### Crystals that contain oxygen: lattice thermal conductivity at 300 K and Debye temperature from calculation

Listed here are 18 crystals that contain oxygen together with their lattice thermal conductivity at 300 K and Debye temperature, which were obtained from r2SCAN calculations in VASP.

```
crystal         structure  lattice thermal conductivity at 300 K (W/(m K))  elastic Debye temperature (K)
SiO2               rutile                                             88.4                         1212.4
MgO             rock salt                                             61.3                          965.8
TeO3                 R-3c                                             59.9                          621.1
SnO2               rutile                                             46.3                          548.5
Al2O3                R-3c                                             37.9                         1050.5
CaO             rock salt                                             30.7                          678.0
Ti2N2O             I4/mmm                                             24.5                          522.8
SnO2             I4_1/amd                                             24.0                          423.7
KTaO3    cubic perovskite                                             16.0                          621.1
SrO             rock salt                                             14.1                          443.8
ZnO             rock salt                                             11.8                          499.7
TiO2             I4_1/amd                                             11.5                          600.8
HfO2               Pca2_1                                             11.3                          507.7
SiO2               P3_221                                              7.1                          572.9
ZrO2             P4_2/nmc                                              5.4                          523.2
Zr3HfO8             I-42m                                              3.6                          465.7
ZrHfO4             I4_1/a                                              3.4                          429.6
Rb2O         antifluorite                                              2.8                          183.3
```

There is a general tendency for the lattice thermal conductivity at 300 K to be higher where the Debye temperature is higher. One deviation concerns ZrO2 and SnO2 (I4_1/amd), where the Debye temperature is higher for ZrO2 (523.2 K, compared with 423.7 K for SnO2 (I4_1/amd)) but the lattice thermal conductivity at 300 K of ZrO2 (5.4 W/(m K)) is lower than that of SnO2 (I4_1/amd) (24.0 W/(m K)). Across the table, the lattice thermal conductivity at 300 K ranges from 2.8 W/(m K) for Rb2O to 88.4 W/(m K) for SiO2 (rutile). Each step down the group in MgO 61.3 W/(m K), CaO 30.7 W/(m K), SrO 14.1 W/(m K) is accompanied by a decrease in the lattice thermal conductivity at 300 K.